**Computed densities of states near the Fermi level for crystals that contain gold**

Using PBEsol in GPAW, we calculated the densities of states near the Fermi level of 8 crystals that contain gold, and the results are listed below. Mean atomic mass needs no calculation of the crystal. It is fixed by the formula.

| crystal | structure | DOS within 0.2 eV of the Fermi level (states/eV per atom) | mean atomic mass (u) |
|---|---|---|---|
| Li3Au3AsP | P3m1 | 0.12 | 90 |
| CdAu | NiAs type | 0.27 | 155 |
| Au6GeSn | Pmm2 | 0.28 | 172 |
| InAu4Sn | R3 | 0.29 | 170 |
| Au3Sb | P-6m2 | 0.34 | 178 |
| In3Au2Sb | R3m | 0.37 | 143 |
| Cu2AuSbO4 | P2/m | 0.50 | 64 |
| AuPb4 | Fd-3m | 0.53 | 205 |

There is no obvious link between density of states near the Fermi level and mean atomic mass among these crystals. At the top end of the density of states near the Fermi level range sits AuPb4 with 0.53 states/eV per atom, and at the bottom end sits Li3Au3AsP with 0.12 states/eV per atom.